Below are 18 crystals that contain manganese with their Young's modulus and transverse speed of sound, as calculated using UPET with PET-OMat-S. No calculation is behind the mean atomic mass. It is fixed by the formula. These results say nothing about whether each crystal can be made. Several of the candidates exist only on paper.

| crystal | structure | Young's modulus (GPa) | mean atomic mass (u) | transverse speed of sound (km/s) |
|---|---|---|---|---|
| Mn3GaFe3Bi | P-6m2 | 101.30 | 76.4 | 2.10 |
| ZrVMnOs | F-43m | 208.08 | 96.8 | 2.69 |
| MnNi5PtRu | Immm | 219.64 | 80.6 | 2.77 |
| MnFeB2 | Pmn2_1 | 381.86 | 33.1 | 4.79 |
| MnFe2Ni5Pt4 | Pmmm | 226.18 | 103.4 | 2.57 |
| Mn2Fe2CoNi | P4mm | 152.92 | 56.5 | 2.76 |
| MnCoNi5Pt | Immm | 227.68 | 75.3 | 2.88 |
| MnNi2Sb | P4_2/mmc | 83.33 | 73.5 | 1.88 |
| MnFeNiPt5 | Immm | 229.68 | 143.1 | 2.34 |
| LiMnAs | P4/nmm | 90.09 | 45.6 | 2.65 |
| CaMnZn | P4/nmm | 47.24 | 53.5 | 2.13 |
| Mn4FeCo3 | P4/mmm | 242.39 | 56.5 | 3.42 |
| HfMnNi2O6 | R3 | 205.09 | 44.7 | 3.38 |
| Mn2FeCo | Pmm2 | 316.11 | 56.2 | 3.82 |
| Mn3ZnF8 | P-42m | 56.17 | 31.8 | 2.15 |
| MnFe2CoNi8 | Pmm2 | 233.15 | 57.9 | 3.25 |
| MnFe2 | Fmmm | 204.42 | 55.5 | 3.10 |
| MnFe6Pt | Cmmm | 175.95 | 73.1 | 2.58 |

Transverse speed of sound and Young's modulus tend to rise together here, with some exceptions. Compare MnFe2 with MnFeNiPt5. The transverse speed of sound of MnFe2 is higher (3.10 km/s against 2.34 km/s), yet its Young's modulus (204.42 GPa) is lower than that of MnFeNiPt5 (229.68 GPa). Another departure from the trend involves Mn2Fe2CoNi and MnFe2Ni5Pt4. Although the transverse speed of sound of Mn2Fe2CoNi is higher (2.76 km/s versus 2.57 km/s), its Young's modulus of 152.92 GPa is lower than the value of 226.18 GPa for MnFe2Ni5Pt4. The highest Young's modulus in the table belongs to MnFeB2 (381.86 GPa), the lowest to CaMnZn (47.24 GPa).